### Calculated mean nearest-neighbour distance, density and formation energy for crystals that contain fluorine

This table covers 13 crystals that contain fluorine. Its columns give the mean nearest-neighbour distance, density and formation energy. The numbers come from SevenNet-l3i5 calculations run in SevenNet 0.13.0. The average atomic mass is given for reference. It follows from the formula of each crystal.

| crystal | structure | mean nearest-neighbour distance (Å) | density (g/cm³) | formation energy (eV/atom) | mean atomic mass (u) |
|---|---|---|---|---|---|
| YOF | R-3m | 2.3425 | 5.057 | -3.8718 | 41.3 |
| YAl3F12 | Im-3m | 1.8282 | 2.894 | -3.6684 | 24.9 |
| K2HfF6 | C2/c | 2.2277 | 4.572 | -3.4991 | 41.2 |
| Ba2LiAgF6 | Fm-3m | 2.2080 | 5.321 | -2.9973 | 50.3 |
| Rb2SnF6 | P-3m1 | 2.2320 | 4.102 | -2.7976 | 44.8 |
| ScTl3F6 | Fm-3m | 2.3569 | 6.201 | -2.6892 | 77.2 |
| Ba3In2O5F2 | I4/mmm | 2.3798 | 6.044 | -2.5028 | 63.3 |
| ZrSiN2F2 | Fdd2 | 1.7556 | 4.154 | -1.9546 | 30.9 |
| Mg3In2O5F2 | I4/mmm | 2.0844 | 4.305 | -1.9325 | 35.0 |
| InBSF4 | F-43m | 1.8714 | 4.032 | -1.8801 | 33.4 |
| BiHF2 | P4/mmm | 2.1764 | 4.756 | -1.4335 | 62.0 |
| Tl3SeO4F | I4/mcm | 2.1919 | 7.189 | -1.0304 | 86.1 |
| PbHF | half-Heusler | 2.5455 | 7.428 | -0.8629 | 75.7 |

The mean nearest-neighbour distance is largest for PbHF. Its value is 2.5455 Å. The mean nearest-neighbour distance is smallest for ZrSiN2F2. Its value is 1.7556 Å. There is a tendency in the table. Crystals with a higher density generally show a larger mean nearest-neighbour distance. It holds for most crystals, but not necessarily for all.

Here is one exception. The density of BiHF2 is 4.756 g/cm³, and that of Rb2SnF6 is 4.102 g/cm³. So BiHF2 has the higher density. But the mean nearest-neighbour distance of BiHF2 is smaller: 2.1764 Å, compared with 2.2320 Å for Rb2SnF6. The density hardly differs between Rb2SnF6 (4.102 g/cm³) and ZrSiN2F2 (4.154 g/cm³). The mean nearest-neighbour distance differs clearly: 2.2320 Å for Rb2SnF6, 1.7556 Å for ZrSiN2F2.